Nitrogen-doped crystals that contain oxygen and their maximum gap near the Fermi level and change in volume per atom

The table below lists the maximum gap near the Fermi level and change in volume per atom of 9 nitrogen-doped crystals that contain oxygen, as calculated with PBE in VASP 6.6.1.

<table>
<tr><th>crystal</th><th>crystal structure</th><th>defect</th><th>max. gap near the Fermi level (eV)</th><th>change in volume (%)</th></tr>
<tr><td>Mg5ZnO6</td><td>P2/m</td><td>N-doped, cell of 24 atoms</td><td>2.35</td><td>1.2</td></tr>
<tr><td>Mg2Zn3O5</td><td>C2/m</td><td>N-doped, cell of 30 atoms</td><td>1.43</td><td>0.2</td></tr>
<tr><td>KLaTi2O6</td><td>Amm2</td><td>N-doped, cell of 30 atoms</td><td>1.41</td><td>0.8</td></tr>
<tr><td>AlAuO2</td><td>R-3m</td><td>N-doped, cell of 28 atoms</td><td>0.81</td><td>−0.3</td></tr>
<tr><td>AlGa3O6</td><td>Cm</td><td>N-doped, cell of 30 atoms</td><td>1.47</td><td>0.7</td></tr>
<tr><td>BaCaW2O8</td><td>I-4</td><td>N-doped, cell of 24 atoms</td><td>2.69</td><td>0.9</td></tr>
<tr><td>WO3</td><td>P4/nmm</td><td>N-doped, cell of 32 atoms</td><td>0.30</td><td>0.3</td></tr>
<tr><td>Zn5CdO6</td><td>P3m1</td><td>N-doped, cell of 36 atoms</td><td>0.27</td><td>−0.2</td></tr>
<tr><td>MgZn2O3</td><td>P6_3mc</td><td>N-doped, cell of 36 atoms</td><td>1.18</td><td>0.6</td></tr>
</table>

A larger maximum gap near the Fermi level is usually accompanied by a larger change in volume per atom in this table. Not every pair follows the trend. N-doped Mg2Zn3O5, whose maximum gap near the Fermi level is larger than that of N-doped MgZn2O3 (1.43 eV versus 1.18 eV), has a change in volume per atom of 0.2 %, which is smaller than the 0.6 % found for N-doped MgZn2O3. Among the crystals in the table, N-doped BaCaW2O8 has the largest maximum gap near the Fermi level, at 2.69 eV, while N-doped Zn5CdO6 has the smallest, at 0.27 eV.